Computed Poisson's ratio, lattice parameter a and heat capacity at 300 K across crystals of space group P-3m1 that contain antimony

Calculations with PET-OMAD-S in UPET gave the Poisson's ratio, lattice parameter a and heat capacity at 300 K of 10 crystals of space group P-3m1 that contain antimony, which are listed here.

| crystal | Poisson's ratio | a (Å) | isobaric heat capacity at 300 K (J/(K·mol of atoms)) |
|---|---|---|---|
| CaMg2Sb2 | 0.2272 | 4.630 | 24.1 |
| BaMg2Sb2 | 0.2362 | 4.754 | 24.3 |
| SrMg2Sb2 | 0.2286 | 4.689 | 24.3 |
| Mg3Sb2 | 0.3139 | 4.547 | 24.4 |
| NiCuSb2 | 0.3155 | 4.044 | 24.6 |
| BaCd2Sb2 | 0.3533 | 4.773 | 24.7 |
| CuPdSb2 | 0.3609 | 4.155 | 24.8 |
| CuPtSb2 | 0.3485 | 4.197 | 24.9 |
| SrCd2Sb2 | 0.3259 | 4.700 | 25.0 |
| CaCd2Sb2 | 0.3163 | 4.633 | 25.1 |

At 0.3609, the Poisson's ratio of CuPdSb2 is the highest in the set. That of CaMg2Sb2, 0.2272, is the lowest. Crystals with a higher Poisson's ratio tend to have a higher heat capacity at 300 K. The tendency does not hold for BaCd2Sb2 and CaCd2Sb2. Although BaCd2Sb2 has the higher Poisson's ratio, 0.3533 compared with 0.3163, its heat capacity at 300 K of 24.7 J/(K·mol of atoms) is lower than the 25.1 J/(K·mol of atoms) of CaCd2Sb2. The tendency also fails for CuPdSb2 relative to SrCd2Sb2. With a higher Poisson's ratio of 0.3609 compared with 0.3259, CuPdSb2 nevertheless shows a lower heat capacity at 300 K, 24.8 J/(K·mol of atoms) against 25.0 J/(K·mol of atoms). In the series CaCd2Sb2 0.3163, SrCd2Sb2 0.3259, BaCd2Sb2 0.3533, one element is replaced by the next one down its group, and the Poisson's ratio rises at each step. For the 4 crystals that contain magnesium, the mean Poisson's ratio is 0.2515. For the remaining crystals it is 0.3367.